For 21 films with (100) faces I calculated the minimum direct gap and ionisation energy with HSEsol, running the calculations in the unnamed code. The table lists the results. The geometries were relaxed with PBEsol in a separate step before I ran these calculations.

| crystal | crystal structure | film | minimum direct gap (eV) | ionisation energy (eV) |
|---|---|---|---|---|
| SnSiO4(100) | I-4 | 10.5 Å | 4.3 | 9.3 |
| HgSO4(100) | Pmn2_1 | 13.1 Å | 3.6 | 8.7 |
| TiO2(100) | P2_1/c | 9.4 Å | 3.8 | 8.7 |
| HfTiO4(100) | – | 12 Å, O at the surface | 5.3 | 8.3 |
| SiGeN2O(100) | P2_1 | 14.4 Å | 4.6 | 7.7 |
| Ba2SnPbO6(100) | – | 9 Å, O at the surface | 1.8 | 7.0 |
| Ba6Sn3Pb3Se4O14(100) | – | 9 Å, Se at the surface | 0.7 | 6.9 |
| ZnO(100) | – | 11 Å, Zn at the surface | 2.6 | 6.7 |
| Zn3CdO4(100) | – | 11 Å, Cd at the surface | 2.1 | 6.6 |
| Hf2Ti2SeO7(100) | – | 12 Å, Se at the surface | 2.3 | 6.5 |
| MgZn3O4(100) | – | 11 Å, Mg at the surface | 3.0 | 6.4 |
| Zn5Se2S3(100) | C2 | 17.3 Å | 2.3 | 6.4 |
| Zn5TeSe4(100) | I-4m2 | 6.1 Å | 2.5 | 5.9 |
| Hf2Ti2TeO7(100) | – | 12 Å, Te at the surface | 1.2 | 5.4 |
| Ga2InAs3(100) | Imm2 | 10.2 Å | 1.6 | 5.3 |
| Al2GaInN4(100) | I-4 | 11.4 Å | 1.2 | 5.3 |
| BaScIO2(100) | Cmcm | 9.1 Å | 1.5 | 5.3 |
| YSc2In2N5(100) | C2/m | 18.7 Å | 0.6 | 5.2 |
| YSc2InN4(100) | I-4m2 | 11.6 Å | 1.9 | 4.3 |
| Sc4InN5(100) | C2/m | 18.4 Å | 1.1 | 3.7 |
| K5Ba2Sb3(100) | I4/mmm | 11.6 Å | 0.8 | 2.7 |

- I find the highest ionisation energy for SnSiO4(100) (9.3 eV) and the lowest ionisation energy for K5Ba2Sb3(100) (2.7 eV).
- As a rule, the ionisation energy is higher where the minimum direct gap is larger, though not in every case.
- This does not hold for YSc2InN4(100) and Ba6Sn3Pb3Se4O14(100): YSc2InN4(100) has the larger minimum direct gap of the two, 1.9 eV against 0.7 eV, and still the lower ionisation energy, 4.3 eV against 6.9 eV.
- The 13 crystals that contain oxygen have a mean ionisation energy of 7.2 eV, the others one of 4.8 eV.